# Table of density and volume per atom: crystals of space group P1

The density and volume per atom of 16 crystals of space group P1 were computed in the unnamed code at the PBE level and are listed here. Unlike the other columns, the mean atomic mass follows directly from the formula. These calculations say nothing about whether each crystal can be made, and some of them exist only on paper.

```
crystal,density (g/cm³),volume per atom (Å³),mean atomic mass (u)
TaSi2,8.6,15.3,79.0
Al8O11,3.7,9.2,20.6
Sc2NbV6Al3N12,5.5,9.3,30.7
Mg2Ti3O3,3.8,13.3,30.0
ZrZn6In3N5O5,5.8,14.0,48.9
Al3GaIn3B3N10,4.9,11.3,33.4
Cl,1.4,41.7,35.5
InAg2,9.1,20.1,110.2
Be2H3,0.7,9.9,4.2
LaTa2GeN3,6.8,21.6,87.9
AgSn2SeI3,4.9,38.7,115.0
Bi,9.6,36.3,209.0
Al3S4I,2.2,32.3,42.0
C,3.5,5.7,12.0
In8Ag5Pb2Sb,8.1,25.6,124.6
Cd2S5,2.7,34.3,55.0
```

In most pairs, the crystal with the higher density also has the higher mean atomic mass. The tendency fails for Sc2NbV6Al3N12 and Cd2S5. Although Sc2NbV6Al3N12 has the higher density, 5.5 g/cm³ against 2.7 g/cm³, its mean atomic mass of 30.7 u is lower than the 55.0 u of Cd2S5. The lower density of Cd2S5 comes from its larger volume per atom, 34.3 Å³ compared with 9.3 Å³ for Sc2NbV6Al3N12. This more than offsets its heavier atoms, because density is mass over volume per atom. Averaged over the 3 crystals that contain silver, the density is 7.4 g/cm³, against 4.6 g/cm³ for the rest.